I ran PBE calculations in the unnamed code for 16 fluorine-doped crystals that contain oxygen, and the table below gives the change in volume per atom, maximum gap near the Fermi level and maximum atomic spin moment that came out of them.

| crystal | crystal structure | defect | change in volume (%) | max. gap near the Fermi level (eV) | max. spin moment of an atom (μB) |
|---|---|---|---|---|---|
| BaBe3O4 | P-62c | F-doped, cell of 64 atoms | 0.524 | 3.54 | 0.03 |
| La2Lu2Y2O9 | P3m1 | F-doped, cell of 45 atoms | 0.659 | 2.60 | 0.05 |
| Al2P3H3O9 | P6_3/m | F-doped, cell of 34 atoms | 2.300 | 2.77 | 0.11 |
| SnSiO4 | C222_1 | F-doped, cell of 24 atoms | 5.530 | 1.81 | 0.11 |
| Li2GeO3 | Cmc2_1 | F-doped, cell of 36 atoms | 1.434 | 1.99 | 0.13 |
| LaYGeO5 | Pc | F-doped, cell of 32 atoms | 2.154 | 1.71 | 0.14 |
| Sc2GaInO6 | Cm | F-doped, cell of 30 atoms | 3.541 | 2.33 | 0.15 |
| LuScSi2O7 | C2 | F-doped, cell of 33 atoms | 1.795 | 4.56 | 0.23 |
| Sr2VGaO6 | Fm-3m | F-doped, cell of 40 atoms | 0.749 | 1.42 | 0.24 |
| Li2PdO2 | Immm | F-doped, cell of 45 atoms | 1.018 | 0.35 | 0.25 |
| V2Cd2O7 | C2/m | F-doped, cell of 33 atoms | −0.143 | 2.40 | 0.26 |
| ZrHfSi2O8 | I-4 | F-doped, cell of 24 atoms | 1.735 | 4.07 | 0.29 |
| Mg2TiGeO6 | R3 | F-doped, cell of 40 atoms | 1.049 | 3.18 | 0.34 |
| Na2LiRh3O6 | C2/m | F-doped, cell of 36 atoms | 1.469 | 0.26 | 0.37 |
| VS2O8 | R3 | F-doped, cell of 33 atoms | 1.982 | 1.36 | 1.20 |
| LiCrO2 | C2/m | F-doped, cell of 32 atoms | 1.511 | 0.75 | 2.51 |

Sorting the table by change in volume per atom does not bring the maximum gap near the Fermi level into any recognisable order. Of all the crystals in the table, F-doped SnSiO4 has the largest change in volume per atom, at 5.530 %, while F-doped V2Cd2O7 has the smallest, at −0.143 %.